## Computed band gap, ionisation energy and mean nearest-neighbour distance for films that contain tellurium

What follows are the calculated band gap, ionisation energy and mean nearest-neighbour distance of 8 films that contain tellurium. The method was LDA, and the program was the unnamed code.

```
crystal,crystal structure,film,band gap (eV),ionisation energy (eV),mean nearest-neighbour distance (Å)
GaIn3Te4(100),I-42m,4.1 Å,0.3,4.99,2.840
CdPbTe2(11-20),R-3m,4.4 Å,0.9,5.05,2.803
ZnHg2Te3(010),–,"13 Å, Te at the surface",0.6,5.03,2.648
Zn2CdHg2Te5(010),Cm,8.8 Å,1.1,5.21,2.635
AlAgTe2(110),I-42d,13.2 Å,1.4,5.51,2.606
ZnHg2Te2Se(010),–,"13 Å, Se at the surface",0.4,5.19,2.567
Mg2CdHg2Te3S2(010),Cm,4.4 Å,2.0,5.87,2.529
ZnHg2Te2S(010),–,"13 Å, S at the surface",0.2,5.24,2.513
```

- The ionisation energy and the mean nearest-neighbour distance mostly pull in opposite directions. A higher ionisation energy usually comes with a smaller mean nearest-neighbour distance.
- Compare CdPbTe2(11-20) with ZnHg2Te3(010). The ionisation energy is 5.05 eV for CdPbTe2(11-20) and 5.03 eV for ZnHg2Te3(010). The mean nearest-neighbour distance is 2.803 Å for CdPbTe2(11-20) and 2.648 Å for ZnHg2Te3(010). So CdPbTe2(11-20) has the higher ionisation energy but the larger mean nearest-neighbour distance.
- Mg2CdHg2Te3S2(010) has the highest ionisation energy in the table. The lowest belongs to GaIn3Te4(100).